Minimum direct gaps for a set of crystals of space group Pm

The following 7 crystals of space group Pm are listed with their minimum direct gaps, as calculated with LDA in the program FLEUR. Structural relaxation was done beforehand with PBEsol, a different method from that of the calculations themselves. The column for mean atomic mass is derived from the formula rather than from the calculations.

| crystal | minimum direct gap (eV) | mean atomic mass (u) |
|---|---|---|
| Ga3AlN4 | 2.4 | 36.52 |
| GaAlN2 | 2.2 | 31.18 |
| YAlGa2N4 | 1.8 | 38.92 |
| Al2GaInN4 | 1.7 | 36.82 |
| MgZn3O4 | 1.3 | 35.56 |
| Al3InAs3P | 1.1 | 56.44 |
| Mg4ZnCdAs4 | 0.4 | 57.47 |

Crystals with a larger minimum direct gap tend to have a lower mean atomic mass. One counterexample is YAlGa2N4, whose minimum direct gap of 1.8 eV is larger than that of MgZn3O4 (1.3 eV), although its mean atomic mass, 38.92 u, is higher than the 35.56 u of MgZn3O4. On average, the minimum direct gap is 2.0 eV for the 4 crystals that contain gallium and 0.9 eV for the rest. Of the crystals in the table, Ga3AlN4 has the largest minimum direct gap at 2.4 eV, and Mg4ZnCdAs4 has the smallest, at 0.4 eV.